# Mean nearest-neighbour distance and density of crystals of space group Fd-3m that contain nitrogen

Calculations with PET-OMAD-S in UPET 0.3.1 were carried out for 7 crystals of space group Fd-3m that contain nitrogen, and the resulting mean nearest-neighbour distance and density are tabulated below. The mean atomic mass is not a calculated result but follows from the formula.

```
crystal,mean atomic mass (u),mean nearest-neighbour distance (Å),density (g/cm³)
Si3N4,20.0,1.8067,4.01
Ni3N4,33.2,1.8412,6.31
Ge3N4,39.1,1.9228,6.54
Zr3N4,47.1,2.1181,5.87
Zr2CN,52.1,2.3021,7.07
Nb2CN,53.0,2.1876,8.12
Sn3N4,58.9,2.1216,7.41
```

The largest mean nearest-neighbour distance in the table is found for Zr2CN (2.3021 Å), the smallest for Si3N4 (1.8067 Å). A tendency is seen for the mean nearest-neighbour distance to be larger in crystals whose mean atomic mass is higher.

Sn3N4 does not follow this tendency. Compared with Zr2CN, it has the higher mean atomic mass (58.9 u against 52.1 u), but the smaller mean nearest-neighbour distance (2.1216 Å against 2.3021 Å). The series Si3N4 1.8067 Å, Ge3N4 1.9228 Å, Sn3N4 2.1216 Å follows one element down its group, and the mean nearest-neighbour distance is higher at each step.